# Maximum zone-centre phonon frequency without LO shift, formation energy and longitudinal speed of sound computed for a set of crystals of four elements

This table gives computed maximum zone-centre phonon frequency without LO shift, formation energy and longitudinal speed of sound for 8 crystals of four elements. The calculations used PET-MAD-S 1.6 as implemented in UPET.

```
crystal     structure  max. phonon at Γ, no LO shift (cm⁻¹)  formation energy (eV/atom)  longitudinal speed of sound (km/s)
Ba4CdHgSn2       R-3m                                    98                      -0.694                                2.92
Ac4LiHgGe2       R-3m                                   253                      -0.471                                2.50
Cd4TeSeS2        P3m1                                   290                      -0.718                                3.68
GaCuSeS          Pmm2                                   317                      -0.643                                4.78
PdPtSiGe       P2_1/m                                   350                      -0.525                                4.55
Mg2ZnCdS4       I-42m                                   352                      -1.298                                5.33
Zr2Hf2AsC3       R-3m                                   604                      -1.131                                6.20
Si4Ge4SnC          Cm                                   703                       0.202                                5.95
```

Among these crystals, the longitudinal speed of sound is highest for Zr2Hf2AsC3 (6.20 km/s). It is lowest for Ac4LiHgGe2 (2.50 km/s). In most cases, the crystals with a higher maximum zone-centre phonon frequency without LO shift also have a higher longitudinal speed of sound. Ac4LiHgGe2 and Ba4CdHgSn2 run against this trend. Ac4LiHgGe2 has the higher maximum zone-centre phonon frequency without LO shift (253 cm⁻¹ against 98 cm⁻¹). Yet its longitudinal speed of sound is lower (2.50 km/s against 2.92 km/s).